Surface energy and mean nearest-neighbour distance for films that contain cobalt

This table gives the surface energy and mean nearest-neighbour distance of 17 films that contain cobalt. Every value was computed with MACE-MPA-0 using MACE 0.3.16.

```
crystal         crystal structure    film  surface energy (J/m²)  mean nearest-neighbour distance (Å)
CoW(11-20)                WC type   5.4 Å                  2.678                                2.448
VCoSi(110)           half-Heusler   3.8 Å                  2.003                                2.242
CoPt(11-20)                  R-3m   4.1 Å                  2.089                                2.522
YCo2Ge2(100)               I4/mmm   5.9 Å                  1.702                                2.427
CoCu(100)                  P4/nmm   3.6 Å                  1.840                                2.396
AlCo(11-20)                  R-3m   5.4 Å                  1.782                                2.402
TaCo3(111)             Cu3Au type  10.4 Å                  2.564                                2.538
CrCo(110)                  P4/mmm   5.2 Å                  2.745                                2.466
FeCo(010)                  P2_1/m   8.0 Å                  2.433                                2.392
AlCo2Si2(0001)              P-3m1   4.6 Å                  1.479                                2.312
CoIrSiGe(100)                P2_1   4.6 Å                  1.214                                2.391
BaFeCoAs2(100)              I-4m2   3.9 Å                  0.956                                2.542
CoNiSi4(101)               P4/mmm   9.2 Å                  1.333                                2.303
Al3CoCu(11-20)               P3m1   6.1 Å                  1.462                                2.413
TiAl2Co(11-20)                R3m   5.7 Å                  1.399                                2.404
CoCu2(110)                 I4/mmm   3.5 Å                  1.649                                2.385
FeCo6(11-20)                 R-3m   3.7 Å                  2.513                                2.386
```

Among all entries, CrCo(110) shows the highest surface energy (2.745 J/m²) and BaFeCoAs2(100) the lowest (0.956 J/m²). Sorted by mean nearest-neighbour distance, the crystals fall in no recognizable order of surface energy. CoCu2(110) and FeCo6(11-20) have nearly the same mean nearest-neighbour distance (2.385 Å and 2.386 Å) but clearly different surface energy: 1.649 J/m² against 2.513 J/m².